### Comparison of crystals of space group Cmme that contain oxygen by volume per atom and lattice parameter c

Listed are 7 crystals of space group Cmme that contain oxygen together with their volume per atom and lattice parameter c. The numbers come from calculations with PBE, run in CP2K.

| crystal | volume per atom (Å³) | c (Å) |
|---|---|---|
| LiCuO | 12.815 | 4.44 |
| InCuO | 19.075 | 4.52 |
| InAgO | 20.897 | 4.55 |
| Pb2ClOF | 22.226 | 5.90 |
| Cd2ClOF | 23.721 | 6.01 |
| InHgO | 24.058 | 6.59 |
| Ba2ClOF | 27.061 | 6.25 |

There is a general tendency for a larger lattice parameter c to go with a larger volume per atom. Do not expect it to hold for every pair. InHgO runs against this trend. Its lattice parameter c is larger than that of Ba2ClOF (6.59 Å against 6.25 Å), yet its volume per atom is smaller (24.058 Å³ against 27.061 Å³).

Whether a crystal in this list can be made is a separate question that such calculations do not answer, and some exist only on paper.